# Table of basal-plane Drude plasma energy and product of resistivity and mean free path for crystals that contain chromium

We calculated the basal-plane Drude plasma energy and product of resistivity and mean free path of 6 crystals that contain chromium with PBEsol, using Quantum ESPRESSO 7.5, and list them in the following table. Mean atomic masses follow directly from the formulas and are not calculation results.

```
crystal  structure  basal-plane Drude plasma energy (eV)  resistivity × mean free path (×10⁻¹⁶ Ω m²)  mean atomic mass (u)
CrB2        P6/mmm                                   5.3                                       5.645                 24.54
TiCrCN         R3m                                   4.6                                       8.764                 31.47
CrP2        P6/mmm                                   7.5                                       5.539                 37.98
VCr         P4/nmm                                   7.3                                       5.733                 51.47
VCr         P4/mmm                                   6.9                                       6.223                 51.47
CrWCN         P3m1                                   4.5                                       8.853                 65.46
```

The product of resistivity and mean free path is usually smaller where the basal-plane Drude plasma energy is higher. Compared with CrB2, VCr (P4/nmm) has a higher basal-plane Drude plasma energy (7.3 eV versus 5.3 eV) and yet a larger product of resistivity and mean free path (5.733 ×10⁻¹⁶ Ω m² versus 5.645 ×10⁻¹⁶ Ω m²).